Using MACE with MACE-MPA-0, we calculated the mean nearest-neighbour distance and density of 10 crystals of space group I-4 that contain oxygen, and the results are collected in the table. The mean atomic mass needs no calculation beyond the formula itself.

| crystal | mean atomic mass (u) | mean nearest-neighbour distance (Å) | density (g/cm³) |
|---|---|---|---|
| KLaZrHfO6 | 54.4 | 2.201 | 6.4 |
| NaLaZrHfO6 | 52.8 | 2.180 | 6.4 |
| LiLaZrHfO6 | 51.2 | 2.169 | 6.3 |
| GaCd2AgO4 | 58.3 | 2.030 | 6.2 |
| BaSrCaWO6 | 54.5 | 2.144 | 6.1 |
| BaSrTiSnO6 | 48.8 | 2.149 | 6.1 |
| Y2WSiO8 | 43.1 | 1.852 | 5.9 |
| SrCaHfTiO6 | 45.0 | 2.102 | 5.9 |
| BaCaGe2H4O8 | 28.4 | 1.457 | 3.9 |
| SnO2 | 50.2 | 1.968 | 3.4 |

Of the entries, 3 contain zirconium. Their mean density is 6.4 g/cm³, against 5.4 g/cm³ for the remainder. Crystals with a higher density mostly have a larger mean nearest-neighbour distance as well, though not without exceptions. GaCd2AgO4 and BaSrCaWO6 run against this tendency: GaCd2AgO4 has the higher density of the two (6.2 g/cm³ against 6.1 g/cm³), yet its mean nearest-neighbour distance is smaller (2.030 Å against 2.144 Å).